We calculated the Fermi velocity and maximum atomic spin moment of 7 crystals that contain phosphorus with PBE, using FLEUR. The results are collected in the table. The mean atomic mass is given by the formula of each crystal and was not computed.

```
crystal	structure	mean Fermi velocity (×10⁵ m/s)	max. spin moment of an atom (μB)	mean atomic mass (u)
CoSnPF	P4/mmm	3.9	1.9	57
Cr2AsP	P-6m2	3.2	2.1	52
CoNiPBr	P3m1	3.1	1.8	57
CoNiPCl	P3m1	3.0	1.9	46
NiSnPF	P4/mmm	2.3	0.7	57
Fe2PI	P-6m2	2.3	1.8	67
HfVP2	Imm2	2.1	0.3	73
```

- Of the crystals in the table, Cr2AsP has the largest maximum atomic spin moment (2.1 μB) and HfVP2 the smallest (0.3 μB).
- On the whole, a higher Fermi velocity goes together with a larger maximum atomic spin moment in this table.
- One exception is CoSnPF. Its Fermi velocity is higher than that of Cr2AsP (3.9 ×10⁵ m/s against 3.2 ×10⁵ m/s), and still its maximum atomic spin moment, at 1.9 μB, is smaller than that of Cr2AsP, at 2.1 μB.
- Averaged over the 3 crystals that contain cobalt, the maximum atomic spin moment is 1.9 μB. The remaining crystals give a mean of 1.2 μB.